Calculated ionisation energy, band gap and electron affinity of films with (10-10) faces

This table gives ionisation energy, band gap and electron affinity for 17 films with (10-10) faces. The values are not measured. They were calculated with PBEsol, using Quantum ESPRESSO.

| crystal | crystal structure | film | ionisation energy (eV) | band gap (eV) | electron affinity (eV) |
|---|---|---|---|---|---|
| ZnO(10-10) | wurtzite | 11.2 Å | 5.87 | 0.888 | 5.0 |
| CsRbCl2(10-10) | P-3m1 | 12.0 Å | 6.28 | 4.529 | 1.7 |
| CdSe(10-10) | wurtzite | 18.7 Å | 5.66 | 0.900 | 4.8 |
| MgZnO2(10-10) | R-3m | 4.3 Å | 4.14 | 0.936 | 3.2 |
| ZnTe(10-10) | wurtzite | 14.8 Å | 5.12 | 1.596 | 3.5 |
| Sc4Al2Ga3N9(10-10) | – | 8 Å, Al at the surface | 5.32 | 0.648 | 4.7 |
| MgO(10-10) | P6_3/mmc | 18.1 Å | 5.26 | 3.116 | 2.1 |
| BaCa2F6(10-10) | P-3m1 | 7.0 Å | 7.29 | 5.909 | 1.4 |
| CdPbS2(10-10) | R-3m | 3.5 Å | 4.38 | 0.622 | 3.8 |
| CuCl(10-10) | wurtzite | 6.4 Å | 5.08 | 1.345 | 3.7 |
| GaAs(10-10) | wurtzite | 10.4 Å | 4.92 | 0.947 | 4.0 |
| YF3(10-10) | P-3m1 | 13.6 Å | 8.96 | 7.214 | 1.7 |
| Al2BN3(10-10) | – | 8 Å, B at the surface | 6.51 | 3.300 | 3.2 |
| SiC(10-10) | wurtzite | 10.7 Å, H-capped | 4.95 | 2.588 | 2.4 |
| Al2InN3(10-10) | – | 8 Å, In at the surface | 4.81 | 0.528 | 4.3 |
| ZnSe(10-10) | wurtzite | 13.8 Å | 5.65 | 1.588 | 4.1 |
| Ga3AsP2(10-10) | – | 10 Å, As at the surface | 4.76 | 0.908 | 3.9 |

YF3(10-10) has the largest band gap, 7.214 eV. Al2InN3(10-10) has the smallest, 0.528 eV. When the crystals are compared by electron affinity, those with a larger electron affinity mostly have a smaller band gap. ZnO(10-10) and Al2InN3(10-10) do not follow this tendency. ZnO(10-10) has the larger electron affinity (5.0 eV against 4.3 eV), but its band gap is larger (0.888 eV against 0.528 eV).